**A computational survey of density, formation energy, mean nearest-neighbour distance and net spin moment per atom in crystals of four elements**

The table lists the density, formation energy, mean nearest-neighbour distance and net spin moment per atom of 13 crystals of four elements, calculated at the PBEsol level with VASP.

```
crystal               density (g/cm³)  formation energy (eV/atom)  mean nearest-neighbour distance (Å)  net moment per atom (μB)
LaSc2FeO6 (I-42m)                 5.3                      -2.745                               2.0858                       0.5
Li3TiAl2O6 (C2/m)                 3.6                      -2.724                               1.9665                       0.1
Y2TiCoO6 (Fm-3m)                  5.9                      -2.717                               2.0313                       0.1
LuScMn2O6 (P-3m1)                 6.3                      -2.713                               1.9550                       0.8
BaSrMn2O6 (P-6m2)                 5.5                      -2.327                               2.0737                       0.6
MnNiC2O6 (R-3)                    4.1                      -1.330                               1.4569                       0.3
CoPd3Pt2Si3 (Pm)                 11.5                      -0.610                               2.3952                       0.1
MnFeNi2P2 (Pmn2_1)                7.5                      -0.608                               2.1947                       0.5
CoPd4PtGe3 (Pm)                  11.6                      -0.395                               2.5050                       0.1
MnZn2Al2Ni3 (P4/mmm)              7.3                      -0.372                               2.4768                       0.3
FeNi2Ir3Si3 (P3m1)               11.4                      -0.268                               2.3172                       0.2
Mn3Co2Ni4Pt3 (P2/m)              12.5                      -0.055                               2.5509                       1.3
VSnPbC (P3m1)                     8.0                       0.777                               2.2098                       0.4
```

Among the crystals considered, Mn3Co2Ni4Pt3 has the largest mean nearest-neighbour distance (2.5509 Å), while MnNiC2O6 has the smallest (1.4569 Å). Crystals with a higher density tend to have a larger mean nearest-neighbour distance. One departure from the trend concerns LuScMn2O6 and LaSc2FeO6: the density of LuScMn2O6 is higher (6.3 g/cm³ versus 5.3 g/cm³), yet its mean nearest-neighbour distance (1.9550 Å) is smaller than that of LaSc2FeO6 (2.0858 Å). Likewise, FeNi2Ir3Si3 does not follow the trend when compared with MnZn2Al2Ni3: its density is higher (11.4 g/cm³ against 7.3 g/cm³), whereas its mean nearest-neighbour distance, at 2.3172 Å, is smaller than the 2.4768 Å of MnZn2Al2Ni3.